The table lists 6 films with (110) faces with their work function and density of states near the Fermi level. I calculated all values with PBEsol in GPAW with local orbitals. All calculations start from structures relaxed with r2SCAN.

| crystal | crystal structure | film | work function (eV) | DOS within 0.2 eV of the Fermi level (states/eV per atom) |
|---|---|---|---|---|
| ScS(110) | rock salt | 9.1 Å | 3.098 | 0.732 |
| MnPt(110) | P4/mmm | 10.1 Å | 4.748 | 0.599 |
| TiAu4(110) | I4/m | 13.7 Å | 4.927 | 0.578 |
| GaSnTe2(110) | P4/mmm | 12.2 Å | 4.558 | 0.462 |
| LiMgPdSn(110) | F-43m | 4.5 Å | 3.870 | 0.442 |
| TaO2(110) | I4_1/amd | 5.7 Å | 3.988 | 0.376 |

There is no evident trend connecting the density of states near the Fermi level with the work function in these data. For density of states near the Fermi level, the range runs from 0.376 states/eV per atom for TaO2(110) up to 0.732 states/eV per atom for ScS(110).